### Computed work function and density of states near the Fermi level for films with (0001) faces

The table below lists the work function and density of states near the Fermi level of 8 films with (0001) faces, all calculated with WC in Quantum ESPRESSO 7.5. Before these runs, the structures had been relaxed using PBE.

```
crystal      crystal structure                    film  work function (eV)  DOS within 0.2 eV of the Fermi level (states/eV per atom)
Sc3Cd(0001)           P6_3/mmc                  10.4 Å               3.739                                                       1.84
TiAg(0001)                   –  9 Å, Ag at the surface               3.933                                                       1.08
In(0001)                  R-3m                   9.8 Å               4.026                                                       0.52
Hf(0001)                   hcp                  17.7 Å               4.443                                                       1.06
Ti(0001)                     –  9 Å, Ti at the surface               4.509                                                       1.73
Ag(0001)                   hcp                  12.1 Å               4.547                                                       0.30
TiNb(0001)                   –  9 Å, Nb at the surface               4.899                                                       1.88
TiTa(0001)                   –  9 Å, Ta at the surface               4.999                                                       1.79
```

In this table, knowing the work function of a crystal said little about its density of states near the Fermi level. Mean density of states near the Fermi level: 1.62 states/eV per atom for the 4 crystals that contain titanium, 0.93 states/eV per atom for the others.